A table of Fermi velocities for crystals of space group R-3m

We calculated the Fermi velocities of 6 crystals of space group R-3m with PBEsol, using VASP, and collect the results here. All calculations start from structures relaxed with LDA. The mean atomic mass is included for reference and follows from the formula, not from any calculation.

| crystal | mean atomic mass (u) | mean Fermi velocity (×10⁵ m/s) |
|---|---|---|
| NaFeO2 | 27.7 | 0.52 |
| MnNi | 56.8 | 2.90 |
| NiPd | 82.6 | 3.01 |
| FeNi | 57.3 | 3.43 |
| NiCu | 61.1 | 3.60 |
| Hf2CN | 95.7 | 9.24 |

Of all the crystals listed, Hf2CN has the highest Fermi velocity (9.24 ×10⁵ m/s) and NaFeO2 the lowest (0.52 ×10⁵ m/s). As a rule, the Fermi velocity is higher where the mean atomic mass is higher, with some exceptions. One exception is NiPd, with a mean atomic mass of 82.6 u and a Fermi velocity of 3.01 ×10⁵ m/s, compared with FeNi, with a mean atomic mass of 57.3 u and a Fermi velocity of 3.43 ×10⁵ m/s. Its mean atomic mass is higher, but its Fermi velocity is lower.